Calculated formation energies of crystals that contain cadmium

The formation energies given below for 10 crystals that contain cadmium were obtained from PBEsol calculations performed with GPAW. We note that the mean atomic mass follows from the composition and was not computed.

```
crystal       structure  formation energy (eV/atom)  mean atomic mass (u)
NaCdP            P6_3mc                     -0.2523                 55.46
MgZnCd2Se4           Pm                     -0.7430                 78.80
Cd2GeSnP4          Aem2                     -0.0692                 67.51
Mg2ZnCdW4O16         C2                     -2.2070                 50.74
AlCd2Ni              Pm                     -0.0833                 77.62
MgCdSeS              Pc                     -0.9560                 61.94
ZnCdSiTe4          Aem2                     -0.2148                102.33
Zn2CdTe2Se        I-4m2                     -0.4467                 96.22
CsLaCdN2         Cmc2_1                     -0.3205                 82.45
CdN2             P6/mmm                      0.1791                 46.81
```

The values of formation energy span the interval between -2.2070 eV/atom, for Mg2ZnCdW4O16, and 0.1791 eV/atom, for CdN2. For the crystals considered here, knowing the formation energy gives little indication of the mean atomic mass. Taking the 3 entries that contain magnesium separately, we obtain a mean formation energy of -1.3020 eV/atom, against -0.1725 eV/atom for the rest of the table.